Crystals that contain molybdenum: maximum zone-centre phonon frequency without LO shift, band gap, isotopically pure lattice thermal conductivity at 300 K and mean nearest-neighbour distance

Calculations with PBEsol in VASP 6.6.1 gave maximum zone-centre phonon frequency without LO shift, band gap, isotopically pure lattice thermal conductivity at 300 K and mean nearest-neighbour distance for 6 crystals that contain molybdenum. The results are listed below.

```
crystal,structure,"max. phonon at Γ, no LO shift (cm⁻¹)",band gap (eV),"lattice thermal conductivity at 300 K, single isotopes (W/(m K))",mean nearest-neighbour distance (Å)
K2MoO4,spinel,884.55,4.6,1.4,2.04
Li2MoO4,spinel,891.23,3.9,2.0,1.88
Na2MoO4,spinel,891.29,4.4,2.4,1.95
Ba2ZnMoO6,Fm-3m,767.64,2.2,3.8,2.13
MgMoN2,P6_3/mmc,781.14,0.7,66.7,2.12
MoN2,P6_3/mmc,1137.72,1.1,176.2,1.61
```

Where the band gap is larger, the isotopically pure lattice thermal conductivity at 300 K is mostly lower. Compare Na2MoO4 and Li2MoO4. For Na2MoO4, the band gap is 4.4 eV, for Li2MoO4 it is 3.9 eV. So the band gap of Na2MoO4 is larger. But the isotopically pure lattice thermal conductivity at 300 K of Na2MoO4, 2.4 W/(m K), is higher than that of Li2MoO4, 2.0 W/(m K).